**Calculated Young's modulus and Debye temperature of crystals of space group C2/m**

The following table summarises the Young's modulus and Debye temperature obtained so far for 18 crystals of space group C2/m. Every value comes from a calculation with PET-OMat-S, run in UPET 0.3.1.

| crystal | Young's modulus (GPa) | elastic Debye temperature (K) |
|---|---|---|
| Si3Pb2 | 63.3 | 222.6 |
| NaFeS2O8 | 65.6 | 429.0 |
| SrZrAl8 | 74.2 | 361.4 |
| Hf2Ta3 | 87.8 | 179.8 |
| CoCuAu2 | 90.9 | 206.5 |
| MnRhSb6 | 101.8 | 269.4 |
| TaMnO4 | 152.5 | 427.4 |
| Ti3TaMn4 | 174.6 | 392.2 |
| MnCoNi2 | 186.8 | 434.7 |
| CoNi4 | 252.4 | 494.6 |
| ZrNb4N5 | 280.4 | 546.7 |
| RuOs3P8 | 320.6 | 523.0 |
| Zr2Ti3N5 | 339.7 | 701.2 |
| Co2IrRu | 351.4 | 462.0 |
| Ti4CN3 | 424.5 | 887.0 |
| Zr2TaMoC4 | 438.8 | 648.2 |
| HfTa3C4 | 461.6 | 536.2 |
| W5Mo3N8 | 521.5 | 597.5 |

As the Debye temperature becomes higher, the Young's modulus generally becomes higher as well, though a few crystals may depart from this pattern. Against this trend, NaFeS2O8 combines a higher Debye temperature than MnRhSb6 (429.0 K versus 269.4 K) with a Young's modulus that is lower (65.6 GPa versus 101.8 GPa). On average, the Young's modulus is 441.6 GPa among the 3 crystals that contain carbon, compared with 204.2 GPa among the rest of the table. The highest Young's modulus in the table belongs to W5Mo3N8 (521.5 GPa), and the lowest to Si3Pb2 (63.3 GPa).